**Volume per atom, maximum atomic spin moment and formation energy, crystals that contain silver**

This table gives 10 crystals that contain silver with their volume per atom, maximum atomic spin moment and formation energy, calculated in VASP with PBE+U. The mean atomic mass is fixed by the formula and is not a result of the runs.

```
crystal,structure,volume per atom (Å³),max. spin moment of an atom (μB),mean atomic mass (u),formation energy (eV/atom)
Cr3CuAgO7,Fmmm,11.1,2.69,36.62,-1.62
Ti8CrAg2O19,C2/m,12.1,2.65,31.82,-3.01
NiAg3B3O7,P-1,12.2,1.80,37.62,-1.78
CrAg2SiO5,P4/nmm,12.7,2.82,41.76,-1.76
LiMnAgO2,C2/c,12.8,4.46,40.35,-1.41
Ba5V4AgO15,R-3m,13.6,0.61,49.53,-2.69
LiVAg2O4,Pmn2_1,13.9,0.00,42.20,-1.65
Na5Mn3AgO6,C2/c,14.3,4.51,32.24,-1.55
FeAg5Ge2O8,C2,15.2,4.23,54.28,-1.13
EuCu5Ag,Pnma,16.2,6.70,82.51,-0.07
```

Crystals with a higher formation energy mostly have a larger maximum atomic spin moment, with some exceptions. One exception: the formation energy of LiVAg2O4 is higher than that of Ti8CrAg2O19, -1.65 eV/atom against -3.01 eV/atom, yet its maximum atomic spin moment, 0.00 μB, is smaller than 2.65 μB. A further exception is FeAg5Ge2O8 versus Na5Mn3AgO6. Despite the higher formation energy of FeAg5Ge2O8, -1.13 eV/atom against -1.55 eV/atom, its maximum atomic spin moment is smaller, 4.23 μB against 4.51 μB.